Table contents: change in volume per atom, distance to the site's neighbours and density of states near the Fermi level of 8 point defects in crystals that contain titanium, from optB88-vdW calculations performed with CP2K.

```
crystal    crystal structure                                                               defect  change in volume (%)  mean distance to neighbours (Å)  DOS within 0.4 eV of the Fermi level (states/eV per atom)
HfTiSn2S8                 Cm                                           Sb-doped, cell of 24 atoms                   0.5                           2.6424                                                        0.2
Hf3TiC4                 Cmmm                                                             16.7% Nb                  -1.2                           2.2879                                                        0.2
ZrTiSe4                 P2/m  La-doped, +2.4% biaxial strain in the (100) plane, cell of 24 atoms                   0.4                           2.9145                                                        0.2
TiMoSe4                P-6m2                                                             11.1% Nb                   0.1                           2.6022                                                        0.3
HfTiSe4                P-3m1                                                             6.25% Cl                  -1.0                           2.6593                                                        0.4
Ti3PdSi4                  Pm                                                               25% Bi                  14.7                           2.9770                                                        0.6
Ti2Rh                 I4/mmm                                                               10% Nb                   1.2                           2.9228                                                        0.7
TiRu5W4               P4/mmm                                                             12.5% Ta                   0.6                           2.8187                                                        0.9
```

Crystals with a larger change in volume per atom tend to have a larger distance to the site's neighbours. Compared with La-doped ZrTiSe4, Sb-doped HfTiSn2S8 has a larger change in volume per atom (0.5 % against 0.4 %), while its distance to the site's neighbours is smaller (2.6424 Å against 2.9145 Å). For the subset of 3 crystals that contain hafnium, the mean distance to the site's neighbours is 2.5299 Å. For the remaining crystals it is 2.8470 Å.